For 9 crystals that contain nitrogen, I give the band gaps below. These are calculated values, obtained with HSE06 as implemented in Quantum ESPRESSO. I used structures that had already been relaxed with PBEsol. Mean atomic masses come from the chemical formulas and are not part of the computed results.

```
crystal          mean atomic mass (u)  band gap (eV)
NaNO3 (R-3c)                    17.00          5.018
AlN (wurtzite)                  20.49          5.557
AlBN2 (P3m1)                    16.45          5.554
LiNO3 (R-3c)                    13.79          5.042
ScAlN2 (P3m1)                   24.99          4.524
LiCNO (R3m)                     12.24          6.203
AgCNO (R3m)                     37.47          3.181
Hf2SN2 (P-3m1)                  83.41          1.462
LuN (rock salt)                 94.49          1.061
```

I see a tendency for a higher mean atomic mass to go with a smaller band gap. It is not without exceptions. Compare AlN with LiNO3: AlN has the higher mean atomic mass (20.49 u versus 13.79 u), but a band gap (5.557 eV) that is larger than that of LiNO3 (5.042 eV).